**Summary of calculated electron affinity, ionisation energy and band gap in films with (0001) faces**

We calculated the electron affinity, ionisation energy and band gap of 11 films with (0001) faces with PBEsol, using VASP 6.6.1, and collect the results here. The crystal structures were relaxed beforehand with PBE.

| crystal | crystal structure | film | electron affinity (eV) | ionisation energy (eV) | band gap (eV) |
|---|---|---|---|---|---|
| Al2O3(0001) | R-3c | 8.7 Å | 1.841 | 6.6 | 4.721 |
| ScInO3(0001) | R-3 | 19.4 Å | 3.384 | 6.1 | 2.744 |
| Rh2S3(0001) | R-3c | 7.9 Å | 4.981 | 5.2 | 0.188 |
| Sc2O3(0001) | R-3c | 9.6 Å | 3.914 | 8.1 | 4.143 |
| SiO2(0001) | P3_121 | 7.3 Å | 4.964 | 8.5 | 3.494 |
| GeO2(0001) | P3_221 | 7.7 Å | 5.756 | 8.3 | 2.495 |
| Rh2O3(0001) | R-3c | 9.3 Å | 4.628 | 5.0 | 0.399 |
| SnO2(0001) | P3_221 | 10.6 Å | 5.770 | 7.5 | 1.735 |
| Sn3N4(0001) | P6_3/m | 6.9 Å | 5.624 | 5.9 | 0.237 |
| K3P(0001) | P6_3/mmc | 20.3 Å | 1.884 | 2.1 | 0.227 |
| Y2O3(0001) | R-3c | 5.1 Å | 1.246 | 3.4 | 2.154 |

As a rule, the ionisation energy is higher where the band gap is larger, with some exceptions. The trend does not hold for Al2O3(0001) and GeO2(0001). With 4.721 eV against 2.495 eV, Al2O3(0001) has the larger band gap, and still its ionisation energy, at 6.6 eV, is lower than that of GeO2(0001), at 8.3 eV. The mean band gap is 2.736 eV for the 8 crystals that contain oxygen and 0.217 eV for all others.